The table lists electron affinity and band gap for 16 films with (11-20) faces. All values were calculated with PBE+D3(BJ) in VASP 6.6.1. The crystal structures were relaxed beforehand with PBEsol.

| crystal | crystal structure | film | electron affinity (eV) | band gap (eV) |
|---|---|---|---|---|
| AlGaInAs3(11-20) | P3m1 | 4.1 Å | 3.620 | 1.666 |
| Al2BiAs(11-20) | R3m | 8.5 Å | 4.011 | 0.645 |
| SnC(11-20) | wurtzite | 7.1 Å, H-capped | 2.174 | 2.604 |
| GaInAs2(11-20) | R3m | 8.3 Å | 3.892 | 1.036 |
| NaBiS2(11-20) | R-3m | 16.1 Å | 3.239 | 1.545 |
| InGaZnO4(11-20) | R3m | 8.3 Å | 4.605 | 1.435 |
| GaBSbAs(11-20) | R3m | 7.7 Å | 4.269 | 0.562 |
| GaInSbAs(11-20) | R3m | 6.5 Å | 4.512 | 0.209 |
| Al4C3(11-20) | R-3m | 8.3 Å | 3.777 | 0.985 |
| Zn2SeS(11-20) | R3m | 5.8 Å | 3.602 | 2.179 |
| CuCl(11-20) | wurtzite | 5.6 Å | 3.345 | 2.124 |
| ZnSe(11-20) | wurtzite | 8.0 Å | 3.596 | 2.223 |
| CdTe(11-20) | wurtzite | 9.2 Å | 3.647 | 1.726 |
| BaSrPI(11-20) | R3m | 4.6 Å | 1.885 | 1.362 |
| MgZnO2(11-20) | P3m1 | 9.8 Å | 3.562 | 2.114 |
| AlGa2As3(11-20) | P3m1 | 4.0 Å | 3.674 | 1.651 |

- InGaZnO4(11-20) has the largest electron affinity, at 4.605 eV. BaSrPI(11-20) has the smallest, at 1.885 eV.
- Compare band gap and electron affinity. In most cases, the crystal with the larger band gap has the smaller electron affinity.
- Zn2SeS(11-20) and BaSrPI(11-20) are one exception. The band gap of Zn2SeS(11-20) is larger (2.179 eV against 1.362 eV). But its electron affinity is larger (3.602 eV against 1.885 eV).
- The mean electron affinity is 4.095 eV for the 6 crystals that contain gallium, and 3.284 eV for the others.